## Calculated densities of states near the Fermi level of crystals that contain indium

The table below lists the densities of states near the Fermi level of 14 crystals that contain indium, calculated with LDA in GPAW 26.7.0. Structural relaxation had been done earlier, with PBE+D3(BJ). The mean atomic mass follows from the formula, so it is not a calculated result.

| crystal | mean atomic mass (u) | DOS within 0.2 eV of the Fermi level (states/eV per atom) |
|---|---|---|
| Ga3InTe4 (P3m1) | 104 | 0.02 |
| InAuH4 (Cmmm) | 53 | 0.08 |
| AlInTeSe2 (Cm) | 85 | 0.15 |
| InB3AsN3 (Pmm2) | 33 | 0.20 |
| InSbSe3 (C2/m) | 95 | 0.20 |
| InAuSe2 (R3m) | 117 | 0.22 |
| InSbTe3 (P-1) | 124 | 0.28 |
| In2Cu (I4/mmm) | 98 | 0.35 |
| In4Te4SeS (C2/m) | 108 | 0.36 |
| In3Au (P6_3/mmc) | 135 | 0.41 |
| GaIn2SeS3 (P3m1) | 68 | 0.42 |
| ScIn2BiP2 (P-6m2) | 91 | 0.61 |
| VInTe4 (P2/m) | 113 | 0.79 |
| NbInS4 (P-6m2) | 56 | 0.96 |

Of all entries, Ga3InTe4 has the lowest density of states near the Fermi level at 0.02 states/eV per atom, and NbInS4 the highest at 0.96 states/eV per atom. In this table, the mean atomic mass and the density of states near the Fermi level show no clear relation to each other. For the 3 crystals in the table that contain sulfur, the mean density of states near the Fermi level comes to 0.58 states/eV per atom. The remaining crystals have a mean of 0.30 states/eV per atom.